# Crystals that contain zirconium: mean nearest-neighbour distance and density

Using PW91 as implemented in SIESTA, the mean nearest-neighbour distance and density were computed for 11 crystals that contain zirconium. The table summarizes these values. Unlike the other columns, the mean atomic mass is not calculated but is fixed by the chemical formula.

```
crystal            structure  mean nearest-neighbour distance (Å)  density (g/cm³)  mean atomic mass (u)
ZrTiO4                  Cmmm                               2.0040              4.7                    34
ZrZnO3                  C2/m                               2.0135              5.0                    41
Sr2ZrTiO6               I4/m                               2.1238              5.2                    41
Ba2ZrSnO6             P4/mmm                               2.2742              6.4                    58
SrZr2PbO6             P4/mmm                               2.2575              6.5                    57
Sr3ZrHf2O9              Cmmm                               2.2444              6.6                    57
ZrGe2                   Cmcm                               2.7202              7.0                    79
Zr2Ni                 I4/mcm                               2.7103              7.3                    80
Zr5Sn3              P6_3/mcm                               2.9259              7.3                   102
PbZrO3      cubic perovskite                               2.2650              7.9                    69
ZrHfCN                P2_1/m                               2.3037              9.8                    74
```

The mean nearest-neighbour distance ranges from 2.0040 Å for ZrTiO4 to 2.9259 Å for Zr5Sn3. Crystals with a higher mean atomic mass tend to have a larger mean nearest-neighbour distance as well, although the relation is not strict. A case that does not fit is that of Zr2Ni and ZrGe2. The mean atomic mass is 80 u for Zr2Ni and 79 u for ZrGe2, and the mean nearest-neighbour distance is 2.7103 Å and 2.7202 Å, so the crystal with the higher mean atomic mass here has the smaller mean nearest-neighbour distance. PW91 usually gives volumes slightly larger than measured ones, and so densities that are slightly too low. A calculation of this kind does not reveal whether a crystal can be made. Some of the crystals considered here exist only on paper.